Listed below are the distance to the site's neighbours and change in volume per atom of 7 point defects in crystals that contain tungsten. All values were calculated at the PBE level, with SIESTA used throughout.

```
crystal  crystal structure                                         defect  mean distance to neighbours (Å)  change in volume (%)
ReWO6               P4/mmm                      V-doped, cell of 32 atoms                            1.894                -1.234
WSi2                I4/mmm  25% Sn, +2% biaxial strain in the (001) plane                            2.757                 7.488
Ti4WC5                R-3m                                        6.67% P                            2.341                 3.106
WMoO6               P4/mmm                     Nb-doped, cell of 32 atoms                            1.970                 1.187
TiWO5               Pmn2_1                                          10% N                            1.886                -0.293
VWN2                  Pmm2                                       12.5% Sn                            2.312                 2.124
W                      bcc                                       12.5% Mo                            2.757                -0.239
```

Crystals with a larger distance to the site's neighbours tend to have a larger change in volume per atom as well. W with 12.5% Mo goes against this: its distance to the site's neighbours is larger than that of VWN2 with 12.5% Sn (2.757 Å against 2.312 Å), yet its change in volume per atom is smaller (-0.239 % against 2.124 %).